## Maximum zone-centre phonon frequency without LO shift, mean nearest-neighbour distance, longitudinal speed of sound and elastic constant C33 across crystals that contain mercury

The table below lists the maximum zone-centre phonon frequency without LO shift, mean nearest-neighbour distance, longitudinal speed of sound and elastic constant C33 of 9 crystals that contain mercury, all calculated with PET-OMAD-S in UPET 0.3.1.

| crystal | structure | max. phonon at Γ, no LO shift (cm⁻¹) | mean nearest-neighbour distance (Å) | longitudinal speed of sound (km/s) | C33 (GPa) |
|---|---|---|---|---|---|
| Li5Hg | P-6m2 | 321.15 | 2.943 | 2.82 | 34.0 |
| Cd3HgTe4 | P-4m2 | 154.12 | 2.814 | 2.99 | 49.2 |
| Mg2HgTe2Se | I-4m2 | 271.33 | 2.698 | 3.22 | 42.4 |
| CdHgTeSe | R3m | 154.63 | 2.693 | 2.98 | 69.7 |
| HgCdSe2 | R3m | 180.14 | 2.640 | 3.20 | 79.4 |
| Hg5Se4S | R3m | 246.39 | 2.620 | 2.94 | 80.4 |
| Cd2Hg3Se2S3 | R3m | 273.35 | 2.558 | 3.29 | 86.6 |
| Zn3HgTe2Se2 | P3m1 | 213.90 | 2.547 | 3.36 | 99.4 |
| Mg2HgO3 | I4/mmm | 538.86 | 2.117 | 5.33 | 172.6 |

Of all the entries, Li5Hg has the lowest elastic constant C33 (34.0 GPa), while Mg2HgO3 has the highest (172.6 GPa). Looking down the columns, crystals with a higher elastic constant C33 usually show a smaller mean nearest-neighbour distance. Cd3HgTe4 and Mg2HgTe2Se go against the trend. The elastic constant C33 is higher for Cd3HgTe4 (49.2 GPa versus 42.4 GPa), but the mean nearest-neighbour distance of Cd3HgTe4 (2.814 Å) is larger than that of Mg2HgTe2Se (2.698 Å).